Results for point defects in crystals that contain selenium: maximum gap near the Fermi level, change in volume per atom and distance to the site's neighbours

We calculate the maximum gap near the Fermi level, change in volume per atom and distance to the site's neighbours of 15 point defects in crystals that contain selenium with PBE+D3(BJ) in VASP, and the table below gives the results.

\begin{tabular}{lrrrrr}
\hline
crystal & crystal structure & defect & max. gap near the Fermi level (eV) & change in volume (\%) & mean distance to neighbours (Å) \\
\hline
In4Se3S & P3m1 & Al-doped, cell of 32 atoms & 0.446 & -1.15 & 2.4247 \\
Mo2TeSe3 & P3m1 & Br-doped, cell of 24 atoms & 0.426 & 0.08 & 2.6279 \\
Se & P3\_221 & S-doped, cell of 27 atoms & 0.445 & -0.15 & 2.2836 \\
BiSb3Se6 & R3m & 16.7\% P & 0.280 & -4.79 & 2.7110 \\
Mo2Se3S & P3m1 & P-doped, cell of 24 atoms & 0.219 & -0.95 & 2.4152 \\
BiSb3Te3Se3 & P1 & Cd-doped, cell of 30 atoms & 0.451 & -1.56 & 3.0033 \\
W4TeSe7 & P3m1 & Sb-doped, cell of 36 atoms & 0.520 & 0.45 & 2.7562 \\
MoSeS & P6\_3mc & P-doped, cell of 24 atoms & 0.303 & -1.11 & 2.4041 \\
HfSe2 & CdI2 type & 12.5\% N, −0.5\% biaxial strain in the (0001) plane & 0.646 & -2.50 & 2.0537 \\
ZrHfSe2S2 & P3m1 & Br-doped, cell of 24 atoms & 0.289 & -0.21 & 2.7703 \\
GaInSeS & P3m1 & 8.33\% As & 0.222 & 0.29 & 2.5679 \\
GaSe & P-6m2 & In-doped, cell of 32 atoms & 0.712 & 1.21 & 2.6116 \\
SiSe2 & Ibam & Al-doped, cell of 36 atoms & 1.472 & -0.34 & 2.3986 \\
Ga2SeS & R3m & 7.14\% Cd & 0.870 & 0.22 & 2.5635 \\
WMoTeSe3 & P3m1 & Br-doped, cell of 24 atoms & 0.550 & -0.26 & 2.6333 \\
\hline
\end{tabular}

For these crystals, the change in volume per atom tells us little about the maximum gap near the Fermi level: the two show no clear relation.